Crystals of two elements: calculated densities of states near the Fermi level

The table lists the densities of states near the Fermi level of 9 crystals of two elements, which we calculate with OFR2 in VASP. We relax the crystal structures with r2SCAN+D3(BJ) before these calculations. We take the mean atomic mass from the formula, not from the calculations.

```
crystal            mean atomic mass (u)  DOS within 0.2 eV of the Fermi level (states/eV per atom)
TaSe2 (P6_3/mmc)                 112.96                                                       0.82
NbTe2 (C2/m)                     116.04                                                       0.41
NbTe2 (CdI2 type)                116.04                                                       0.67
TaSe2 (R-3m)                     112.96                                                       0.56
PtSe2 (CdI2 type)                117.67                                                       0.18
HfTe2 (CdI2 type)                144.56                                                       0.20
Sb2Te (P-3m1)                    123.71                                                       0.07
In2Te3 (R-3m)                    122.49                                                       0.26
TaS2 (CdI2 type)                  81.69                                                       0.53
```

The mean atomic mass tends to fall as the density of states near the Fermi level rises: where the density of states near the Fermi level is higher, the mean atomic mass is mostly lower. NbTe2 (CdI2 type) and TaS2 go against this tendency. The density of states near the Fermi level of NbTe2 (CdI2 type) is higher (0.67 states/eV per atom against 0.53 states/eV per atom), yet its mean atomic mass is higher (116.04 u against 81.69 u).

The density of states near the Fermi level is highest for TaSe2 (P6_3/mmc), at 0.82 states/eV per atom, and lowest for Sb2Te, at 0.07 states/eV per atom. The mean density of states near the Fermi level comes to 0.64 states/eV per atom for the 3 crystals that contain tantalum and to 0.30 states/eV per atom for the others.